For 10 crystals that contain selenium, the density and mean nearest-neighbour distance given below were calculated with optB86b-vdW using VASP. Mean atomic masses in the table follow from the formulas and are not outputs of the calculations.

```
crystal	mean atomic mass (u)	density (g/cm³)	mean nearest-neighbour distance (Å)
Sc2Te2Se (R-3m)	84.8	5.239	2.829
MgCd3Se4 (P-43m)	84.7	4.964	2.610
SnBiSbSe4 (R3m)	109.3	6.551	2.906
Bi4Te3Se3 (C2)	145.6	7.666	2.874
SnSe (Pnma)	98.8	6.085	2.778
SrSe (rock salt)	83.3	4.555	3.120
Zn2CdSe3 (Imm2)	80.0	5.334	2.495
ZrSe2 (CdI2 type)	83.1	5.481	2.696
Sb2Se3 (P-3m1)	96.1	5.748	2.850
Bi3SbSe6 (R-3m)	122.3	7.150	2.884
```

Of all entries, the highest density belongs to Bi4Te3Se3 (7.666 g/cm³) and the lowest density to SrSe (4.555 g/cm³). In most pairs of crystals, the one whose density is higher also has the higher mean atomic mass. One departure from the trend concerns Zn2CdSe3 and MgCd3Se4. The density is 5.334 g/cm³ for Zn2CdSe3 and 4.964 g/cm³ for MgCd3Se4, while the mean atomic mass is 80.0 u and 84.7 u respectively, so the mean atomic mass of Zn2CdSe3 is lower. MgCd3Se4 is less dense than Zn2CdSe3 despite its heavier atoms. Each atom occupies more space, 28.3 Å³ compared with 24.9 Å³, and this accounts for the difference. The tendency is also broken by ZrSe2 and Sc2Te2Se, since the higher density belongs to ZrSe2 (5.481 g/cm³, against 5.239 g/cm³ for Sc2Te2Se) while ZrSe2 has the lower mean atomic mass (83.1 u, against 84.8 u). Density is mean atomic mass divided by volume per atom, so the larger volume per atom of Sc2Te2Se, 26.9 Å³ against 25.2 Å³ for ZrSe2, makes it the less dense of the two despite its heavier atoms. The 3 crystals that contain bismuth have a mean density of 7.122 g/cm³. For the others, the mean is 5.344 g/cm³.